# Electron affinity and band gap of films that contain boron

For 14 films that contain boron, the electron affinity and band gap were calculated with r2SCAN in VASP. The results are listed in the table below. The crystal structures were relaxed beforehand with PBE.

| crystal | crystal structure | film | electron affinity (eV) | band gap (eV) |
|---|---|---|---|---|
| BSb(110) | – | 8 Å, Sb at the surface | 4.5 | 0.43 |
| Cs3Na6B3Se2O7(100) | – | 9 Å, Se at the surface | 1.4 | 2.17 |
| Al2B5N7(110) | – | 9 Å, Al at the surface | 2.4 | 0.49 |
| KBH4(110) | F-43m | 9.5 Å | 0.7 | 6.10 |
| CsNa2BO3(100) | – | 9 Å, O at the surface | 1.9 | 2.27 |
| B2SbP(110) | – | 8 Å, P at the surface | 4.7 | 0.31 |
| Al5Ga3B2N10(11-20) | – | 8 Å, B at the surface | 3.0 | 2.54 |
| RbBH4(001) | F-43m | 7.0 Å | 0.5 | 6.36 |
| YB6(111) | Pm-3m | 4.7 Å | 4.4 | 0.22 |
| BP(10-10) | wurtzite | 8.3 Å | 4.4 | 0.92 |
| AlGa2B2P5(11-20) | R3m | 7.2 Å | 4.4 | 1.18 |
| LaBO3(010) | P2_1/m | 5.1 Å | 2.7 | 4.12 |
| B2AsN(010) | C2/m | 6.6 Å | 4.8 | 0.32 |
| BN(110) | zinc blende | 11.5 Å | 3.9 | 3.07 |

With some exceptions, the crystals with larger band gaps are those with smaller electron affinities. The tendency does not hold for LaBO3(010) and Cs3Na6B3Se2O7(100). The band gap of LaBO3(010), 4.12 eV, is larger than that of Cs3Na6B3Se2O7(100), 2.17 eV, but its electron affinity, 2.7 eV, is larger than the 1.4 eV of Cs3Na6B3Se2O7(100).

A further case is given by BN(110), whose band gap is 3.07 eV and thus larger than that of Al2B5N7(110) (0.49 eV). Its electron affinity, however, is larger: 3.9 eV for BN(110) against 2.4 eV for Al2B5N7(110). Of the crystals listed, B2AsN(010) has the largest electron affinity, 4.8 eV, and RbBH4(001) has the smallest, 0.5 eV.